### Calculated Young's modulus and Debye temperature of crystals of four elements

The following table contains 15 crystals of four elements. For each, the Young's modulus and Debye temperature were computed with PBEsol in the unnamed plane-wave code.

| crystal | structure | Young's modulus (GPa) | elastic Debye temperature (K) |
|---|---|---|---|
| Mg2CdHgTe4 | P3m1 | 33.36 | 157 |
| In2AgBiSe2 | I-4m2 | 35.64 | 153 |
| Mg2ZnCdTe4 | Pm | 36.88 | 179 |
| BaSr2Pt3Sb3 | R32 | 70.16 | 195 |
| SrTaNiAs2 | I-4m2 | 74.60 | 231 |
| Al2In2SbAs3 | Pm | 77.25 | 276 |
| GaIn3As2P2 | Amm2 | 81.32 | 281 |
| GaInAsN | Pmc2_1 | 108.72 | 327 |
| Li3InCo2O6 | C2/m | 149.01 | 521 |
| ZrHf2AlN | Cmc2_1 | 247.21 | 414 |
| Al3NiRhRu | P4mm | 285.16 | 551 |
| TaRuCN | P3m1 | 298.57 | 465 |
| TaMo2C2N | P-3m1 | 392.12 | 564 |
| Zr2TiTaN4 | P4/mmm | 427.01 | 651 |
| Ta2WMoC4 | Amm2 | 502.81 | 581 |

At the two ends of the range in Debye temperature are In2AgBiSe2, with 153 K, and Zr2TiTaN4, with 651 K. A higher Young's modulus mostly goes together with a higher Debye temperature in this table. The tendency does not hold for In2AgBiSe2 and Mg2CdHgTe4: with 35.64 GPa the Young's modulus of In2AgBiSe2 is higher than the 33.36 GPa of Mg2CdHgTe4, while the Debye temperature of In2AgBiSe2, 153 K, is lower than that of Mg2CdHgTe4, 157 K. The mean Debye temperature is 537 K for the 3 crystals that contain carbon and 328 K for all other crystals in the table.